### Electron affinity and minimum direct gap of films with (101) faces, calculated values

For 9 films with (101) faces, the electron affinity and minimum direct gap were computed with HSE06 in VASP. The table shows them. These values rest on structures relaxed with PBEsol.

| crystal | crystal structure | film | electron affinity (eV) | minimum direct gap (eV) |
|---|---|---|---|---|
| Ge3Se2O4(101) | – | 7 Å, Se at the surface | 4.4 | 1.58 |
| KInTe2(101) | I4/mcm | 11.1 Å | 3.3 | 2.10 |
| TiO2(101) | I4_1/amd | 14.0 Å | 4.5 | 4.43 |
| GeO2(101) | – | 7 Å, O at the surface | 4.5 | 4.11 |
| InTe(101) | I4/mcm | 8.1 Å | 3.8 | 0.98 |
| NiS(101) | P4_2/mmc | 8.5 Å | 4.7 | 1.50 |
| SnF2(101) | P4_12_12 | 8.6 Å | 2.1 | 4.70 |
| InTlTe2(101) | I4/mcm | 5.4 Å | 3.8 | 1.51 |
| KLi3Mg4N4(101) | – | 12 Å, K at the surface | 1.4 | 0.44 |

For this set, the minimum direct gap and the electron affinity appear unrelated. The minimum direct gap ranges from 0.44 eV for KLi3Mg4N4(101) to 4.70 eV for SnF2(101).